**Elemental crystals and their calculated effective hole mass, band gap and mean nearest-neighbour distance**

What you see in the table are the effective hole mass, band gap and mean nearest-neighbour distance of 6 elemental crystals, calculated with SCC-DFTB using DFTB+ 25.1.

```
crystal,structure,hole mass (mₑ),band gap (eV),mean nearest-neighbour distance (Å)
C,diamond,0.44,6.935,1.5405
C,Ia-3,0.62,4.232,1.4713
Si,I-43m,1.41,2.619,2.3490
Si,Cmcm,0.38,1.542,2.3505
Si,diamond,0.18,1.268,2.3640
Si,P6_3/mmc,0.21,1.256,2.3635
```

Roughly speaking, the crystals with the larger mean nearest-neighbour distance are the ones with the smaller band gap, though there are exceptions. One pair that breaks the pattern is C (diamond) and C (Ia-3). The mean nearest-neighbour distance of C (diamond) is 1.5405 Å and that of C (Ia-3) is 1.4713 Å, yet the band gap of C (diamond), 6.935 eV, is larger than the 4.232 eV of C (Ia-3). The mean nearest-neighbour distance is largest for Si (diamond) (2.3640 Å) and smallest for C (Ia-3) (1.4713 Å).